Below are 9 boron-doped crystals. Their substitution energy, change in volume per atom and distance to the site's neighbours come from calculations with rVV10 in the unnamed plane-wave code.

| crystal | crystal structure | defect | substitution energy (eV) | change in volume (%) | mean distance to neighbours (Å) |
|---|---|---|---|---|---|
| Sb2Te3 | R-3m | B-doped, cell of 35 atoms | 2.0 | -0.406 | 3.1733 |
| Ge3Bi2Te6 | Cm | B-doped, cell of 33 atoms | 2.2 | -0.746 | 2.2333 |
| C | P6_3/mmc | B-doped, +3% biaxial strain in the (0001) plane, cell of 48 atoms | 0.3 | 0.643 | 1.5353 |
| W2N3 | P6_3/mmc | B-doped, cell of 40 atoms | -3.7 | 0.274 | 1.5492 |
| SnSe2 | CdI2 type | B-doped, cell of 27 atoms | 1.7 | 0.397 | 2.5811 |
| InSe | P-6m2 | B-doped, cell of 32 atoms | 4.3 | -1.259 | 2.2592 |
| PtSe2 | CdI2 type | B-doped, cell of 27 atoms | 2.6 | -1.940 | 2.4002 |
| SnS2 | P6_3mc | B-doped, cell of 24 atoms | 2.3 | -1.010 | 2.7449 |
| GeSn6C5 | P3m1 | B-doped, cell of 36 atoms | -0.9 | 0.317 | 2.2564 |

Crystals with a higher substitution energy mostly have a smaller change in volume per atom. This is a trend, not a strict rule. An exception is B-doped C. Its substitution energy is higher than that of B-doped W2N3, at 0.3 eV against -3.7 eV. Its change in volume per atom is larger, though, at 0.643 % against 0.274 %. Taking only the 3 crystals that contain selenium, the mean change in volume per atom is -0.934 %. Taking all the others, it is -0.155 %. The defects carry no charge. Their energies count atoms as exchanged with the pure elements.